# Minimum direct gaps for a set of crystals of four elements

Below are 19 crystals of four elements with their minimum direct gaps. The values come from HSE06@PBE calculations run in GPAW. The crystal structures were relaxed beforehand with PBE+D3(BJ). No calculation lies behind the mean atomic mass. It follows directly from the formula.

\begin{tabular}{lrrr}
\hline
crystal & structure & minimum direct gap (eV) & mean atomic mass (u) \\
\hline
Sb2As2Te3Se3 & Pm & 0.623 & 101 \\
SrPbAsI & Pmm2 & 1.663 & 124 \\
AlB2PN2 & Cm & 2.921 & 18 \\
AlB3P2N2 & Cm & 2.892 & 19 \\
ZrPtP2Br2 & Pm & 0.521 & 85 \\
Al2B2AsN3 & Pmm2 & 1.634 & 24 \\
PtW2Se2S4 & Cm & 0.892 & 94 \\
Mo3Te2Se3S & Cm & 1.674 & 90 \\
ZnCdSn2O4 & P4mm & 1.812 & 60 \\
ZrHfBr4Cl4 & P2 & 4.365 & 73 \\
Na2CaH2Cl2 & P4/mmm & 3.837 & 23 \\
ZnCdSn2O4 & I4mm & 1.509 & 60 \\
WMo3Se3S5 & Pm & 1.723 & 72 \\
MgAu2SiS4 & Pmn2\_1 & 2.661 & 72 \\
LiInNCl & R3m & 2.002 & 43 \\
WMoTeSe3 & Pmn2\_1 & 1.339 & 107 \\
WMoSeS3 & Pm & 2.012 & 76 \\
Mo2Te2SeS & P3m1 & 0.988 & 93 \\
Ga2In4Se5S & Cm & 1.132 & 85 \\
\hline
\end{tabular}

ZrHfBr4Cl4 has the largest minimum direct gap in the table, 4.365 eV. The smallest minimum direct gap belongs to ZrPtP2Br2, at 0.521 eV. There is a broad trend in the table. A higher mean atomic mass tends to go with a smaller minimum direct gap, though not in every case. SrPbAsI and ZrPtP2Br2 go against this. Although SrPbAsI has the higher mean atomic mass of the two (124 u and 85 u), its minimum direct gap of 1.663 eV is larger than the 0.521 eV of ZrPtP2Br2. With 73 u and 72 u, ZrHfBr4Cl4 and MgAu2SiS4 have almost equal mean atomic masses. Their minimum direct gaps, 4.365 eV and 2.661 eV, are clearly apart. The 3 crystals that contain chlorine have a mean minimum direct gap of 3.401 eV. For the others, the mean is 1.625 eV. These results say nothing about whether each crystal can actually be made. Some are known only from calculations.